## Calculated change in volume per atom and distance to the site's neighbours for point defects in crystals that contain silicon

Using WC in GPAW, we calculated the change in volume per atom and distance to the site's neighbours of 15 point defects in crystals that contain silicon, which the table below summarizes.

| crystal | crystal structure | defect | change in volume (%) | mean distance to neighbours (Å) |
|---|---|---|---|---|
| TiTaSi2Ge2 | C2 | 25% In | 5.2 | 2.8375 |
| Co2NiSi6 | P-3m1 | 16.7% As | 4.4 | 2.3755 |
| HfSiO4 | I4_1/amd | 25% Re | 4.4 | 1.8651 |
| ZrSiC2 | R3m | As-doped, cell of 28 atoms | 3.7 | 2.4586 |
| TiNiSi2 | P4/mmm | 25% Pd | 3.1 | 2.6969 |
| RuSi | CsCl type | 12.5% Pd | 1.5 | 2.5664 |
| MoSiC2 | P3m1 | 25% Nb | 1.3 | 2.0991 |
| ZrBeSi | P6_3/mmc | Al-doped, cell of 24 atoms | 1.1 | 2.2096 |
| ZrCuSiAs | P4/nmm | 25% Ga | 0.6 | 2.7229 |
| PtSi | Pnma | 25% Al | 0.5 | 2.6262 |
| Si3Ge3SnC | Pm | 16.7% As | 0.3 | 2.5046 |
| V3Si | Pm-3n | 16.7% Cr | -2.3 | 2.6883 |
| SiGe | zinc blende | B-doped, cell of 32 atoms | -2.7 | 2.1226 |
| BaSi2 | CdI2 type | 16.7% Ta | -3.0 | 2.7363 |
| CoSi | P2_13 | 25% Be | -3.1 | 2.4924 |

In this table, the change in volume per atom and the distance to the site's neighbours vary largely independently of each other. The distance to the site's neighbours spans from 1.8651 Å for HfSiO4 with 25% Re to 2.8375 Å for TiTaSi2Ge2 with 25% In.